# Results for crystals of space group Pmn2_1 that contain oxygen: band gap, mean nearest-neighbour distance and density

This table lists the band gap, mean nearest-neighbour distance and density of 10 crystals of space group Pmn2_1 that contain oxygen, as calculated with WC in SIESTA. Mean atomic masses in the table follow from the formulas and are not results of the calculations.

| crystal | band gap (eV) | mean nearest-neighbour distance (Å) | density (g/cm³) | mean atomic mass (u) |
|---|---|---|---|---|
| YHO2 | 4.99 | 1.462 | 4.5 | 30 |
| TiWO5 | 0.57 | 1.817 | 5.6 | 45 |
| TaVO5 | 1.57 | 1.791 | 5.7 | 45 |
| HfWO4 | 0.00 | 2.006 | 10.0 | 71 |
| FeHO2 | 0.00 | 1.363 | 5.4 | 22 |
| HfWO5 | 0.76 | 1.895 | 7.4 | 63 |
| GeSnO4 | 0.39 | 1.959 | 6.4 | 43 |
| InHO2 | 1.82 | 1.441 | 6.1 | 37 |
| WSnO5 | 0.79 | 1.899 | 6.3 | 55 |
| AlHO2 | 6.06 | 1.372 | 3.6 | 15 |

The largest mean nearest-neighbour distance in the table belongs to HfWO4 (2.006 Å), the smallest to FeHO2 (1.363 Å). Where the mean atomic mass is higher, the mean nearest-neighbour distance tends to be larger too. HfWO5 and GeSnO4 go against this tendency. The mean atomic mass of HfWO5 is higher (63 u against 43 u), but its mean nearest-neighbour distance is smaller (1.895 Å against 1.959 Å).